For 14 crystals that contain antimony, the Young's modulus, elastic constant C11 and density were calculated with MACE-MPA-0, using MACE. The table collects the results.

| crystal | Young's modulus (GPa) | C11 (GPa) | density (g/cm³) |
|---|---|---|---|
| AlGaInSb3 (P3m1) | 57 | 81.26 | 5.0 |
| CoCu3Sb2 (P4mm) | 91 | 134.93 | 8.8 |
| TaFeSb (half-Heusler) | 186 | 352.60 | 11.6 |
| Y3Sb2S (P-3m1) | 94 | 107.08 | 5.6 |
| YSb5O12 (R-3m) | 129 | 194.72 | 5.8 |
| FeCu3Sb2 (P4mm) | 79 | 110.24 | 8.5 |
| Ag3Rh3Sb2 (P4mm) | 92 | 162.96 | 10.4 |
| Al4Sb2AsP (R3m) | 75 | 107.21 | 3.7 |
| Al5SbAs4 (R3m) | 83 | 123.23 | 3.8 |
| Ga4BSb2As3 (R3m) | 80 | 108.65 | 5.3 |
| ZnSiSb2 (R3m) | 38 | 71.16 | 4.9 |
| PtSb2 (Pa-3) | 121 | 172.59 | 10.4 |
| GaIn3Sb4 (P-43m) | 50 | 57.87 | 5.4 |
| Cu3Sb2P4 (P-43m) | 45 | 82.44 | 4.8 |

In general, the density is higher where the Young's modulus is higher, though not in every case. Compare Al5SbAs4 with GaIn3Sb4: a higher Young's modulus for Al5SbAs4 (83 GPa against 50 GPa) comes with a lower density (3.8 g/cm³ against 5.4 g/cm³). The trend also fails for YSb5O12 relative to Ag3Rh3Sb2. Although its Young's modulus is higher (129 GPa versus 92 GPa), YSb5O12 has a density of 5.8 g/cm³, which is lower than the 10.4 g/cm³ of Ag3Rh3Sb2. Not all of these crystals are necessarily accessible. Calculations like these cannot decide that, and some structures exist only on paper.